The table lists the electron affinity, minimum direct gap and ionisation energy of 6 films that contain selenium, calculated with LDA in CP2K 2026.2. Before these calculations, all structures had been relaxed with PBEsol.

```json
[
  {"crystal": "Zn4SeS3(010)", "crystal structure": "Cm", "film": "5.8 Å", "electron affinity (eV)": 3.588, "minimum direct gap (eV)": 2.59, "ionisation energy (eV)": 6.2},
  {"crystal": "Zn2SeS(11-20)", "crystal structure": "R3m", "film": "7.8 Å", "electron affinity (eV)": 3.772, "minimum direct gap (eV)": 2.12, "ionisation energy (eV)": 5.9},
  {"crystal": "Zn4CdSe5(11-20)", "crystal structure": "R3m", "film": "4.0 Å", "electron affinity (eV)": 3.576, "minimum direct gap (eV)": 2.29, "ionisation energy (eV)": 5.9},
  {"crystal": "MgCd2Se3(100)", "crystal structure": "I-4m2", "film": "6.4 Å", "electron affinity (eV)": 4.135, "minimum direct gap (eV)": 1.70, "ionisation energy (eV)": 5.8},
  {"crystal": "Hg5Se2S3(11-20)", "crystal structure": "R3m", "film": "6.4 Å", "electron affinity (eV)": 4.663, "minimum direct gap (eV)": 1.06, "ionisation energy (eV)": 5.7},
  {"crystal": "InCuSe2(110)", "crystal structure": "I-42d", "film": "10.2 Å", "electron affinity (eV)": 4.643, "minimum direct gap (eV)": 0.50, "ionisation energy (eV)": 5.1}
]
```

Of all entries, Zn4SeS3(010) has the largest minimum direct gap, 2.59 eV, and InCuSe2(110) the smallest, 0.50 eV. As a tendency, the minimum direct gap grows with the ionisation energy across these crystals. Averaged over the 3 crystals that contain zinc, the minimum direct gap is 2.33 eV, compared with 1.09 eV for the rest.